# Results table: minimum direct gap and effective electron mass of crystals that contain gallium

For 10 crystals that contain gallium, the minimum direct gap and effective electron mass were calculated in SIESTA at the LDA level and are listed below. Structures used here had been relaxed beforehand with r2SCAN+D3(BJ). Mean atomic masses were derived from the formulas, not obtained from the calculations.

```
crystal,structure,minimum direct gap (eV),electron mass (mₑ),mean atomic mass (u)
GaInS2,P3m1,0.924,0.158,62
Ga3InSe4,Cm,0.554,0.090,80
Ga3In3Te2Se4,Cm,0.388,0.082,94
Ga7InSe7S,P3m1,0.740,0.111,74
GaB3N4,Imm2,2.192,0.564,20
Ga2InSe3,Cm,0.481,0.085,82
GaInSeS,R3m,0.671,0.114,74
Ga2TeSe,Cm,0.973,0.174,87
GaB7N8,Imm2,1.839,0.571,16
GaB2N3,R32,0.754,0.790,22
```

As a general tendency, a larger effective electron mass goes with a larger minimum direct gap in this table. Against the tendency, GaB2N3 shows a larger effective electron mass than GaB3N4 (0.790 mₑ vs. 0.564 mₑ), while its minimum direct gap is smaller (0.754 eV vs. 2.192 eV).

Effective electron mass ranges from 0.082 mₑ for Ga3In3Te2Se4 up to 0.790 mₑ for GaB2N3. For the 3 entries that contain boron, the mean effective electron mass comes to 0.642 mₑ. For the rest it is 0.116 mₑ.